The table below lists the band gap and effective electron mass of 9 crystals that contain copper, as calculated with r2SCAN+D4 in VASP 6.6.1. The geometries were taken from an earlier relaxation with PBEsol. The mean atomic mass in the table is not a calculated result but follows from the chemical formula.

```
crystal        structure  band gap (eV)  electron mass (mₑ)  mean atomic mass (u)
Cu2AgBr3           I-4m2           0.79                0.18                 79.11
La2CuAgSe4          Pma2           1.29                0.40                 95.64
La4Cu2AgAuSe8         P2           1.27                0.41                101.21
AlGaCu2O4          P-3m1           1.73                0.56                 35.97
Cu3AuO2             R-3m           0.62                1.03                 69.93
Cu3AgO2             R-3m           0.92                1.11                 55.08
KCu3O2              R-3m           1.57                1.17                 43.62
LiCu3O2             R-3m           1.48                1.28                 38.26
NaCu3O2             R-3m           1.53                2.17                 40.94
```

The effective electron masses range from 0.18 mₑ for Cu2AgBr3 to 2.17 mₑ for NaCu3O2. An inverse relation between effective electron mass and mean atomic mass is observed: a larger effective electron mass mostly goes with a lower mean atomic mass. This does not hold for KCu3O2 compared with AlGaCu2O4. With a larger effective electron mass, 1.17 mₑ versus 0.56 mₑ, KCu3O2 nonetheless has a higher mean atomic mass, 43.62 u versus 35.97 u. For La4Cu2AgAuSe8 and Cu2AgBr3, the tendency is not followed either. La4Cu2AgAuSe8 is found to have the larger effective electron mass of the two (0.41 mₑ and 0.18 mₑ, respectively), whereas the mean atomic mass calculated for La4Cu2AgAuSe8 (101.21 u) is higher than that calculated for Cu2AgBr3 (79.11 u). For the subset of 6 crystals that contain oxygen, the average effective electron mass amounts to 1.22 mₑ, whereas the other crystals average 0.33 mₑ.